**Calculated values: maximum atomic spin moment, mean nearest-neighbour distance, formation energy and density of crystals of space group P4/mmm**

Calculations with PBEsol in VASP supplied the maximum atomic spin moment, mean nearest-neighbour distance, formation energy and density of the 10 crystals of space group P4/mmm shown in the table.

| crystal | max. spin moment of an atom (μB) | mean nearest-neighbour distance (Å) | formation energy (eV/atom) | density (g/cm³) |
|---|---|---|---|---|
| Eu2TiSnO6 | 6.562 | 2.1119 | −2.758 | 7.5 |
| BaEuTi2O6 | 6.438 | 2.1112 | −3.265 | 6.6 |
| MnFe5Ni6 | 2.521 | 2.4591 | −0.034 | 8.9 |
| MnCo2Ni2Ru5 | 2.505 | 2.4933 | 0.273 | 10.9 |
| Fe2PtOs | 2.352 | 2.5915 | 0.042 | 16.1 |
| AlInCo6N2 | 0.770 | 2.0158 | −0.271 | 8.3 |
| In2CoNi | 0.703 | 2.6748 | −0.026 | 9.8 |
| Al2CoRh | 0.206 | 2.4927 | −0.850 | 7.3 |
| Ti2Al8NiCu | 0.197 | 2.5959 | −0.045 | 3.3 |
| ZrCo2PbO6 | 0.193 | 1.9898 | −1.577 | 8.4 |

A larger mean nearest-neighbour distance tends to go with a higher formation energy, although not in every case. Eu2TiSnO6 has a larger mean nearest-neighbour distance than AlInCo6N2 (2.1119 Å against 2.0158 Å), yet its formation energy is lower, at −2.758 eV/atom against −0.271 eV/atom. Another counterexample is BaEuTi2O6, whose mean nearest-neighbour distance is larger than that of ZrCo2PbO6 (2.1112 Å against 1.9898 Å), while its formation energy, at −3.265 eV/atom, is lower than the −1.577 eV/atom of ZrCo2PbO6. Of all entries, the largest mean nearest-neighbour distance belongs to In2CoNi (2.6748 Å) and the smallest mean nearest-neighbour distance to ZrCo2PbO6 (1.9898 Å).